# The minimum direct gap, formation energy and volume per atom of crystals of three elements

For this report I calculated the minimum direct gap, formation energy and volume per atom of 10 crystals of three elements with LDA, using the unnamed plane-wave code, and the results are collected in the table. The mean atomic mass in the table is not a result of my calculations. It follows directly from the formula of each crystal.

```
crystal,minimum direct gap (eV),formation energy (eV/atom),mean atomic mass (u),volume per atom (Å³)
CaTiF6 (Fm-3m),4.98,-3.8489,25.2,16.64
Zr3HfO8 (P4/mmm),3.37,-3.7982,48.3,10.54
LuScO3 (R-3c),2.94,-3.6270,53.6,12.70
NbInO4 (Cmmm),2.09,-2.5163,45.3,12.00
CaCo2O4 (Pnma),0.38,-1.9831,31.7,8.84
CaCo2O4 (spinel),1.00,-1.8755,31.7,10.17
YAl3N4 (Pm-3m),1.47,-1.2440,28.2,10.08
TeSeO6 (R-3),1.30,-0.8422,37.8,10.23
TiSnS4 (I-4),1.10,-0.7453,49.1,23.62
In4SeS5 (C2),0.32,-0.6309,69.9,21.94
```

There is a rough trend in the table. The crystals with a higher formation energy usually have a smaller minimum direct gap. For TeSeO6 and CaCo2O4 (Pnma), the relation is reversed. The formation energy of TeSeO6 is higher (-0.8422 eV/atom against -1.9831 eV/atom), but its minimum direct gap is larger (1.30 eV against 0.38 eV). The minimum direct gap ranges from 0.32 eV for In4SeS5 to 4.98 eV for CaTiF6. Since LDA usually underestimates volumes slightly, the densities I report are probably slightly too high.